**Calculated distance to the site's neighbours and change in volume per atom of point defects in crystals that contain tin**

The table below holds 14 point defects in crystals that contain tin. Its columns give the distance to the site's neighbours and change in volume per atom. The values come from calculations with PET-OMat-S in UPET 0.3.1.

```
crystal        crystal structure                      defect  mean distance to neighbours (Å)  change in volume (%)
CdCu2SnTe2Se2               Fmm2  As-doped, cell of 32 atoms                           2.4948                  -1.5
NaAgSn                  P6_3/mmc  Al-doped, cell of 36 atoms                           3.0893                  -1.0
Hf2SnC                  P6_3/mmc   N-doped, cell of 32 atoms                           2.2786                  -0.6
Zn2Sn2Sb3As                   C2  In-doped, cell of 32 atoms                           2.8031                  -0.3
MgSn2Pb3Se6                 P3m1                    11.1% Sb                           2.9684                  -0.2
Si2GeSn3N8                  Imm2  Sb-doped, cell of 28 atoms                           2.1056                   0.0
Si14GeSn                   P-42m  As-doped, cell of 32 atoms                           2.4575                   0.4
Si2Sn                       P3m1                      25% Sb                           2.6589                   0.8
SnP                    rock salt  Bi-doped, cell of 32 atoms                           2.8652                   1.1
Si5Sn                      P-3m1  In-doped, cell of 36 atoms                           2.6812                   1.2
Ge5Sn7                      Pmm2                      20% As                           2.6652                   1.3
Mg2InSn                     Cmmm                    6.25% Pb                           3.3302                   2.1
Si6SnC7                      R3m                    16.7% Ga                           2.0122                   3.1
Zn2Sn3O8                  P6_3mc  Sb-doped, cell of 26 atoms                           2.2151                   4.3
```

The distance to the site's neighbours is largest for Mg2InSn with 6.25% Pb (3.3302 Å). It is smallest for Si6SnC7 with 16.7% Ga (2.0122 Å). For these crystals, the change in volume per atom and the distance to the site's neighbours appear unrelated.